For each of 7 films that contain hafnium, the work function, surface energy and mean nearest-neighbour distance were calculated with PBEsol, using the unnamed code, and are entered in the table.

```
crystal	crystal structure	film	work function (eV)	surface energy (J/m²)	mean nearest-neighbour distance (Å)
Hf2Ti2C3N(11-20)	R-3m	6.3 Å	3.4	3.415	2.0489
Hf2TiN3(100)	P2_1/m	16.2 Å	4.0	2.888	2.1247
HfTiNbN3(11-20)	P3m1	4.6 Å	3.6	2.847	2.0918
Hf2NbVN4(010)	Cm	7.8 Å	3.7	2.764	2.0530
HfN(10-10)	NiAs type	8.1 Å	3.8	2.385	2.2002
Hf2Ta3(001)	C2/m	14.5 Å	3.5	2.268	2.7767
HfCu2P2(0001)	P-3m1	18.2 Å	4.6	0.770	2.3218
```

The surface energy broadly runs against the mean nearest-neighbour distance: a larger mean nearest-neighbour distance usually comes with a lower surface energy. Against the trend, Hf2TiN3(100) has a surface energy of 2.888 J/m², higher than the 2.764 J/m² of Hf2NbVN4(010), even though its mean nearest-neighbour distance of 2.1247 Å is larger than the 2.0530 Å of Hf2NbVN4(010). The largest mean nearest-neighbour distance in the table is that of Hf2Ta3(001) (2.7767 Å), the smallest that of Hf2Ti2C3N(11-20) (2.0489 Å).